Crystals that contain silicon: net spin moment per atom, mean nearest-neighbour distance and density

Using Quantum ESPRESSO and PBE, the net spin moment per atom, mean nearest-neighbour distance and density were calculated for 6 crystals that contain silicon, as listed in the table below.

```
crystal	structure	net moment per atom (μB)	mean nearest-neighbour distance (Å)	density (g/cm³)
TiSi2	fluorite	0.11	2.58	3.3
CuSiO3	Ibam	0.20	1.70	3.9
Zn2FeSi	Heusler	0.52	2.63	6.4
Mn6SiGeC2	P4/mmm	0.58	2.04	7.1
LaMn2Si2	I4/mmm	0.74	2.54	5.9
Fe3Si	Fm-3m	1.28	2.43	7.4
```

Looking at the density, TiSi2 is at the low end of the table with 3.3 g/cm³ and Fe3Si at the high end with 7.4 g/cm³. Crystals with a higher density mostly have a larger net spin moment per atom as well. Zn2FeSi and LaMn2Si2 go against this: Zn2FeSi has a density of 6.4 g/cm³ and LaMn2Si2 one of 5.9 g/cm³, but the net spin moment per atom is 0.52 μB for Zn2FeSi and 0.74 μB for LaMn2Si2, so that of Zn2FeSi is smaller.